The table below lists the defect formation energy and maximum shift of a host atom of 14 point defects in crystals that contain phosphorus, all calculated with r2SCAN in VASP 6.6.1.

| crystal | crystal structure | defect | defect formation energy (eV) | max. shift of a host atom (Å) |
|---|---|---|---|---|
| B3PN2 | P3m1 | B vacancy (next to 3 N), cell of 23 atoms | 3.29 | 0.192 |
| Al5InP6 | C222 | Al vacancy (site 3 of 3), cell of 23 atoms | 5.41 | 0.069 |
| GaBP2 | R3m | P-on-B antisite, cell of 28 atoms | 1.63 | 0.375 |
| B6P | R-3m | B-on-P antisite, cell of 28 atoms | 4.70 | 0.125 |
| Ga2In2AsP3 | R3m | In-on-Ga antisite (next to 1 As and 3 P), cell of 32 atoms | 0.11 | 0.161 |
| Al4In2P5N | Cm | Al vacancy (site 3 of 4), cell of 23 atoms | 3.41 | 2.079 |
| TaNbP2 | Cm | Kr interstitial, cell of 37 atoms | 12.52 | 1.785 |
| Nb2AsP | Cc | P vacancy (site 1 of 2), cell of 31 atoms | 4.68 | 0.052 |
| LaYP2O8 | I-4m2 | P vacancy (site 2 of 2), cell of 35 atoms | 16.81 | 0.399 |
| KLi2PS4 | I-42m | Li-on-P antisite, cell of 32 atoms | 2.95 | 0.917 |
| B5As2P3 | R3m | B interstitial, cell of 41 atoms | 5.25 | 0.775 |
| NaSnP | P6_3mc | P interstitial, cell of 25 atoms | 1.67 | 0.396 |
| Al3SbP2 | Cc | P vacancy (site 2 of 2), cell of 35 atoms | 4.43 | 0.531 |
| Al2Ga2SbAs2P | Fmm2 | Ga vacancy, cell of 31 atoms | 3.64 | 0.482 |

Of the crystals in the table, the P vacancy in LaYP2O8 has the highest defect formation energy, at 16.81 eV, and the In-on-Ga antisite in Ga2In2AsP3 the lowest, at 0.11 eV. Knowing the defect formation energy of a crystal here tells us little about its maximum shift of a host atom, since the two do not appear to be related in any clear way. For the 3 crystals that contain gallium, the defect formation energy averages 1.79 eV. The other crystals in the table average 5.92 eV.

All defects considered here are neutral. Their energies are given for atoms exchanged with the pure elements.